Density of states near the Fermi level and work function across single layers

For 8 single layers I calculated the density of states near the Fermi level and work function with PBEsol, using GPAW 26.7.0. The results are in the table below. Before these calculations, the structures had been relaxed with r2SCAN.

\begin{tabular}{lrr}
\hline
crystal & DOS within 0.2 eV of the Fermi level (states/eV per atom) & work function (eV) \\
\hline
VCl3 & 1.1 & 5.723 \\
VF3 & 0.9 & 5.729 \\
ZrSn2Te4Se2 & 0.3 & 5.256 \\
Nb2MoS6 & 0.7 & 6.205 \\
HfSn2Te4Se2 & 0.3 & 5.239 \\
NbWSe4 & 0.6 & 5.474 \\
GeSn2Te4Se2 & 0.4 & 5.162 \\
Ti2MoS6 & 0.8 & 6.151 \\
\hline
\end{tabular}

Of all entries, Nb2MoS6 has the largest work function, at 6.205 eV, and GeSn2Te4Se2 has the smallest, at 5.162 eV. Sorting by density of states near the Fermi level puts the crystals roughly, but not exactly, in order of rising work function. One case against the trend: for VCl3 the density of states near the Fermi level is 1.1 states/eV per atom and the work function is 5.723 eV, for Nb2MoS6 the density of states near the Fermi level is 0.7 states/eV per atom and the work function is 6.205 eV. The higher density of states near the Fermi level here comes with the smaller work function. For the crystals that contain selenium, 4 in all, the work function averages 5.283 eV. For the remaining ones it averages 5.952 eV.